**Crystals of space group Pm: effective hole mass and minimum direct gap**

The table lists the effective hole mass and minimum direct gap of 10 crystals of space group Pm, calculated with PBEsol in CP2K.

| crystal | hole mass (mₑ) | minimum direct gap (eV) |
|---|---|---|
| Si5PbN8 | 2.0 | 1.95 |
| BaZn4Pb7S12 | 0.4 | 1.39 |
| Si4GeSnN8 | 1.4 | 3.03 |
| ZrHf2GeO8 | 2.7 | 4.05 |
| ZrMoO5 | 1.8 | 1.16 |
| ZnCd3Se2S2 | 0.2 | 0.72 |
| ScGa2BP4 | 0.6 | 0.86 |
| ZrSi5N8 | 1.2 | 2.66 |
| Cd2Pb6Se5S3 | 0.2 | 0.32 |
| Si3Ge3N8 | 1.2 | 3.25 |

For most pairs of crystals in the table, the one with the larger effective hole mass also has the larger minimum direct gap. An exception is Si5PbN8: its effective hole mass is larger than that of Si3Ge3N8 (2.0 mₑ against 1.2 mₑ), yet its minimum direct gap is smaller (1.95 eV against 3.25 eV). Likewise, the effective hole mass of ZrMoO5 (1.8 mₑ) is larger than that of ZrSi5N8 (1.2 mₑ), while the minimum direct gap of ZrMoO5 (1.16 eV) is smaller than that of ZrSi5N8 (2.66 eV). Among the listed crystals, the minimum direct gap is largest for ZrHf2GeO8 (4.05 eV) and smallest for Cd2Pb6Se5S3 (0.32 eV). The mean minimum direct gap is 3.44 eV over the 3 entries that contain germanium and 1.29 eV over all other entries.